## Work function, density of states near the Fermi level and surface energy of films with (10-11) faces

Calculations with r2SCAN, run in VASP, supply the work function, density of states near the Fermi level and surface energy of the 9 films with (10-11) faces in the table.

```
crystal        crystal structure    film  work function (eV)  DOS within 0.2 eV of the Fermi level (states/eV per atom)  surface energy (J/m²)
Ag(10-11)               P6_3/mmc   4.2 Å                 4.5                                                        0.3                  0.964
TiB2(10-11)               P6/mmm   6.1 Å                 4.5                                                        0.3                  3.208
Ta2N(10-11)                P-31m  10.0 Å                 3.6                                                        0.6                  3.014
FeSn(10-11)               P6/mmm   8.4 Å                 4.4                                                        0.5                  1.320
Y2C(10-11)                  R-3m   9.1 Å                 2.9                                                        1.0                  1.262
Ba2Sr7(10-11)              P-3m1  10.5 Å                 2.5                                                        1.5                  0.389
ZrO(10-11)                 P-62m   5.2 Å                 3.1                                                        0.5                  1.685
Ti3Sn(10-11)            P6_3/mmc   6.9 Å                 3.5                                                        1.3                  1.976
Ti(10-11)                 P6/mmm  20.5 Å                 4.0                                                        1.1                  2.198
```

As a rule, the crystals with the higher density of states near the Fermi level show the smaller work function. One exception involves Ti(10-11) and ZrO(10-11). Although Ti(10-11) has the higher density of states near the Fermi level, with 1.1 states/eV per atom against 0.5 states/eV per atom, its work function of 4.0 eV is larger than that of ZrO(10-11), 3.1 eV. Another pair runs against the tendency. Although Ti3Sn(10-11) shows the higher density of states near the Fermi level (1.3 states/eV per atom, compared with 1.0 states/eV per atom for Y2C(10-11)), its work function of 3.5 eV is larger than that of Y2C(10-11) (2.9 eV).